Listed below are the birefringence and lattice parameter c of 9 crystals of space group R-3c that contain oxygen. All values were obtained from PBE calculations in VASP.

| crystal | birefringence, extraordinary less ordinary index | c (Å) |
|---|---|---|
| Al2O3 | −0.0083 | 13.12 |
| CdSiO3 | −0.0219 | 12.58 |
| LaGaO3 | −0.0714 | 13.46 |
| ScAlO3 | −0.0893 | 12.60 |
| LuBO3 | −0.0921 | 16.21 |
| ScBO3 | −0.0949 | 15.47 |
| CaCO3 | −0.1882 | 17.24 |
| MgCO3 | −0.1944 | 15.18 |
| LiNO3 | −0.2757 | 15.39 |

The birefringence tends to decrease as the lattice parameter c increases: crystals whose lattice parameter c is larger mostly have a lower birefringence. LuBO3 and MgCO3 do not follow this trend. LuBO3 has the larger lattice parameter c (16.21 Å against 15.18 Å), but its birefringence is higher (-0.0921 against -0.1944). The same deviation occurs for CaCO3 relative to LiNO3. The larger lattice parameter c belongs to CaCO3 (17.24 Å vs. 15.39 Å), but its birefringence is higher (-0.1882 vs. -0.2757). A similar lattice parameter c does not imply a similar birefringence, as seen for ScBO3 (15.47 Å, -0.0949) and LiNO3 (15.39 Å, -0.2757).